Here are 8 crystals of space group Pmm2 that contain phosphorus together with their volume per atom, band gap and lattice parameter c. These values are calculated, not measured: the method is r2SCAN+D3(BJ), and the program is GPAW.

```json
[
  {"crystal": "InB7P8", "volume per atom (Å³)": 17.686, "band gap (eV)": 0.00, "c (Å)": 5.8709},
  {"crystal": "Ca3BiP", "volume per atom (Å³)": 34.699, "band gap (eV)": 0.27, "c (Å)": 7.0851},
  {"crystal": "InB3PN3", "volume per atom (Å³)": 12.310, "band gap (eV)": 0.44, "c (Å)": 5.2972},
  {"crystal": "AlGaSbP", "volume per atom (Å³)": 24.189, "band gap (eV)": 0.63, "c (Å)": 5.7956},
  {"crystal": "Ca3SbP", "volume per atom (Å³)": 34.117, "band gap (eV)": 0.64, "c (Å)": 7.0456},
  {"crystal": "AlInAsP", "volume per atom (Å³)": 23.840, "band gap (eV)": 1.49, "c (Å)": 5.7649},
  {"crystal": "Ca3AsP", "volume per atom (Å³)": 31.805, "band gap (eV)": 1.50, "c (Å)": 6.8974},
  {"crystal": "Al4As3P", "volume per atom (Å³)": 22.037, "band gap (eV)": 1.66, "c (Å)": 5.6004}
]
```

Now compare lattice parameter c with volume per atom. On the whole, the crystals with a larger lattice parameter c are also the ones whose volume per atom is larger. Compare InB7P8 and AlInAsP. InB7P8 has the larger lattice parameter c, 5.8709 Å against 5.7649 Å. But its volume per atom, 17.686 Å³, is smaller than the 23.840 Å³ of AlInAsP.